Formation energy and mean nearest-neighbour distance across crystals that contain indium

The numbers below are calculated, not measured. They give formation energy and mean nearest-neighbour distance for 14 crystals that contain indium, from rev-vdW-DF2 runs in VASP 6.6.1.

```json
[
  {"crystal": "InBSb2", "structure": "Pmma", "formation energy (eV/atom)": 0.484, "mean nearest-neighbour distance (Å)": 2.4650},
  {"crystal": "GaInAsCl", "structure": "R3m", "formation energy (eV/atom)": -0.395, "mean nearest-neighbour distance (Å)": 2.6156},
  {"crystal": "GaInSbN", "structure": "R3m", "formation energy (eV/atom)": -0.107, "mean nearest-neighbour distance (Å)": 2.2366},
  {"crystal": "Zr2InN", "structure": "P6_3/mmc", "formation energy (eV/atom)": -1.207, "mean nearest-neighbour distance (Å)": 2.4808},
  {"crystal": "GaInO2", "structure": "R3m", "formation energy (eV/atom)": -1.434, "mean nearest-neighbour distance (Å)": 1.9836},
  {"crystal": "InB5P6", "structure": "Amm2", "formation energy (eV/atom)": 0.263, "mean nearest-neighbour distance (Å)": 1.9036},
  {"crystal": "InNiAu2", "structure": "Pmmm", "formation energy (eV/atom)": -0.075, "mean nearest-neighbour distance (Å)": 2.8599},
  {"crystal": "In8SeS7", "structure": "R3m", "formation energy (eV/atom)": -0.579, "mean nearest-neighbour distance (Å)": 2.5538},
  {"crystal": "InPbS", "structure": "R-3m", "formation energy (eV/atom)": -0.238, "mean nearest-neighbour distance (Å)": 2.6962},
  {"crystal": "NbInTe2Se2", "structure": "P-6m2", "formation energy (eV/atom)": -0.269, "mean nearest-neighbour distance (Å)": 2.7941},
  {"crystal": "Ga2InTeSe2", "structure": "Cm", "formation energy (eV/atom)": -0.435, "mean nearest-neighbour distance (Å)": 2.5576},
  {"crystal": "In3Au5O4", "structure": "Cm", "formation energy (eV/atom)": -0.234, "mean nearest-neighbour distance (Å)": 2.0933},
  {"crystal": "Ga2In2TeSe3", "structure": "P3m1", "formation energy (eV/atom)": -0.435, "mean nearest-neighbour distance (Å)": 2.6113},
  {"crystal": "In2ICl", "structure": "Amm2", "formation energy (eV/atom)": -0.809, "mean nearest-neighbour distance (Å)": 3.0173}
]
```

Formation energy and mean nearest-neighbour distance don't seem related here. Neither one tells you much about the other. For formation energy, InBSb2 is at the top with 0.484 eV/atom. GaInO2 is at the bottom with -1.434 eV/atom.